### Calculated mean nearest-neighbour distance and density of crystals that contain oxygen

For 8 crystals that contain oxygen, the table gives the mean nearest-neighbour distance and density as calculated with PET-OMAD-S in UPET. The column of mean atomic mass comes from the formula, not from the calculations.

```
crystal,structure,mean nearest-neighbour distance (Å),density (g/cm³),mean atomic mass (u)
BiPO4,Cmmm,1.8166,7.25,50.7
Na2CrO4,Cmcm,1.8395,2.79,23.1
ScAl2InO6,R3,1.9236,5.16,31.0
ZnSiO3,Imm2,1.8313,5.37,28.3
Zn6WO8,Fm-3m,2.0841,7.21,46.9
PbO2,rutile,2.1837,9.25,79.7
SrHfO3,Amm2,2.1599,7.57,62.8
GeSe2O6,P2_1/c,1.7479,4.32,36.3
```

Of all entries, PbO2 has the highest density and Na2CrO4 the lowest density, with 9.25 g/cm³ and 2.79 g/cm³. A higher density mostly goes with a higher mean atomic mass. Compared with GeSe2O6, ZnSiO3 has the higher density (5.37 g/cm³ against 4.32 g/cm³), yet its mean atomic mass is lower, at 28.3 u against 36.3 u. The lower density of GeSe2O6 relative to ZnSiO3, despite heavier atoms, follows from its larger volume per atom: 13.96 Å³ for GeSe2O6 and 8.75 Å³ for ZnSiO3.